Table of electron affinity, surface energy and minimum direct gap for films that contain chlorine

For 7 films that contain chlorine, we calculated the electron affinity, surface energy and minimum direct gap with PBE in ABINIT 10.8.3, and the results are collected below.

| crystal | crystal structure | film | electron affinity (eV) | surface energy (J/m²) | minimum direct gap (eV) |
|---|---|---|---|---|---|
| CsClO3(100) | Pmn2_1 | 6.6 Å | 1.11 | 0.1 | 5.34 |
| BaHCl(100) | P4/nmm | 11.1 Å | 1.28 | 0.4 | 3.52 |
| KCl(110) | CsCl type | 13.6 Å | 1.36 | 0.2 | 4.21 |
| CaHCl(11-20) | P6_3/mmc | 3.8 Å | 2.55 | 0.3 | 3.05 |
| Li4AgCl5(100) | I4/mmm | 7.5 Å | 3.18 | 0.2 | 3.09 |
| Cs2SnCl6(111) | Fm-3m | 18.6 Å | 4.20 | 0.1 | 2.65 |
| CsRbPtCl6(110) | F-43m | 14.7 Å | 4.89 | 0.1 | 1.88 |

Crystals with a larger electron affinity mostly show a smaller minimum direct gap, with some exceptions. Comparing KCl(110) and BaHCl(100) shows an exception. The electron affinity is larger for KCl(110) (1.36 eV) than for BaHCl(100) (1.28 eV). The minimum direct gap, however, is larger for KCl(110) (4.21 eV) than for BaHCl(100) (3.52 eV). The minimum direct gap is largest for CsClO3(100) and smallest for CsRbPtCl6(110), at 5.34 eV and 1.88 eV respectively.